Table of Poisson's ratio, shear modulus, mean nearest-neighbour distance and longitudinal speed of sound for crystals of space group P1

Below are Poisson's ratio, shear modulus, mean nearest-neighbour distance and longitudinal speed of sound for 8 crystals of space group P1. Every value comes from SevenNet-l3i5 calculations done in SevenNet.

```
crystal      Poisson's ratio  shear modulus (GPa)  mean nearest-neighbour distance (Å)  longitudinal speed of sound (km/s)
La9Pd4Pt2               0.45                 5.01                               2.9954                                2.55
AlGa2In2Sb5             0.31                15.78                               2.7265                                3.31
YScIn2N4                0.28                84.67                               2.2973                                6.47
Ga2In2SbN3              0.35                13.46                               2.1002                                3.15
Al2GaInSbN3             0.32                24.93                               2.0023                                4.32
TaSbO5                  0.32                72.62                               1.9453                                6.51
Li4AlGa3O8              0.27                46.90                               1.8744                                6.33
ZrTiSi2N4O2             0.33                39.36                               1.7322                                7.01
```

Set side by side, longitudinal speed of sound and shear modulus mostly move in the same direction, a higher longitudinal speed of sound going with a higher shear modulus. An exception is ZrTiSi2N4O2 against YScIn2N4. Its longitudinal speed of sound is higher (7.01 km/s against 6.47 km/s), yet its shear modulus is lower (39.36 GPa against 84.67 GPa). Range of shear modulus: from 5.01 GPa for La9Pd4Pt2 up to 84.67 GPa for YScIn2N4. Among the 4 crystals that contain gallium, the mean shear modulus comes to 25.27 GPa, while the others have a mean of 50.41 GPa. Whether every crystal listed here can actually be made is not settled by calculations like these, and some are known only on paper.